Table of maximum gap near the Fermi level and maximum atomic spin moment for point defects in crystals that contain oxygen

The table lists the maximum gap near the Fermi level and maximum atomic spin moment of 11 point defects in crystals that contain oxygen, calculated with LDA in SIESTA. The structures entering these calculations are those obtained earlier by relaxation with PBEsol.

\begin{tabular}{lrrrr}
\hline
crystal & crystal structure & defect & max. gap near the Fermi level (eV) & max. spin moment of an atom (μB) \\
\hline
MgZnGe2O6 & R3 & Zn-on-Ge antisite (site 2 of 2), cell of 40 atoms & 2.70 & 0.2 \\
BaZrO3 & cubic perovskite & 4.17\% P & 1.34 & 0.5 \\
GeO2 & P3\_221 & F interstitial, cell of 28 atoms & 2.21 & 0.5 \\
Al3NO3 & R-3m & C-doped, cell of 28 atoms & 2.22 & 0.5 \\
Ag5IO6 & R-3c & O interstitial, cell of 25 atoms & 0.29 & 0.6 \\
TiSiO4 & C2 & 4.17\% N & 2.74 & 0.7 \\
ZrO2 & Ccce & Nb-doped, +2\% biaxial strain in the (110) plane, cell of 24 atoms & 3.28 & 0.7 \\
CO2 & Ima2 & 12.5\% P & 2.47 & 0.8 \\
MgSiO3 & C2/c & 4.17\% N & 3.02 & 0.8 \\
MgZnW2O8 & P2 & W vacancy (site 2 of 2), cell of 23 atoms & 2.32 & 1.2 \\
MgZnO2 & P3m1 & 11.1\% Mn & 0.73 & 4.4 \\
\hline
\end{tabular}

Of the crystals in the table, MgZnO2 with 11.1% Mn has the largest maximum atomic spin moment, 4.4 μB, and the Zn-on-Ge antisite in MgZnGe2O6 the smallest maximum atomic spin moment, 0.2 μB. The maximum atomic spin moment does not follow the maximum gap near the Fermi level in any recognisable way within this table. Among the crystals, 3 contain zinc. Their maximum atomic spin moments average 1.9 μB, those of the others 0.6 μB.